We compute the density of states near the Fermi level and distance to the site's neighbours of 6 aluminium-doped crystals with PBEsol, using the unnamed code, and collect the results in the table.

| crystal | crystal structure | defect | DOS within 0.4 eV of the Fermi level (states/eV per atom) | mean distance to neighbours (Å) |
|---|---|---|---|---|
| Ga4Ru3 | C2/m | Al-doped, −0.5% biaxial strain in the (100) plane, cell of 35 atoms | 0.715 | 2.63 |
| Ti5Sn3 | P6_3/mcm | Al-doped, cell of 32 atoms | 0.904 | 2.82 |
| CoNi3Si4 | Pm | Al-doped, cell of 32 atoms | 0.294 | 2.46 |
| Fe3Sn | P6_3/mmc | Al-doped, cell of 24 atoms | 0.751 | 2.62 |
| InAgSe2 | R-3m | Al-doped, cell of 28 atoms | 0.338 | 2.61 |
| Si3Ge3Sn2 | Cm | Al-doped, cell of 32 atoms | 0.120 | 2.49 |

- Of all entries, Al-doped Ti5Sn3 has the largest distance to the site's neighbours, at 2.82 Å, and Al-doped CoNi3Si4 has the smallest, at 2.46 Å.
- Where the distance to the site's neighbours is larger, the density of states near the Fermi level is usually higher too.
- An exception is Al-doped Ga4Ru3, whose distance to the site's neighbours of 2.63 Å is larger than that of Al-doped Fe3Sn (2.62 Å), while its density of states near the Fermi level, 0.715 states/eV per atom, is lower than that of Al-doped Fe3Sn, 0.751 states/eV per atom.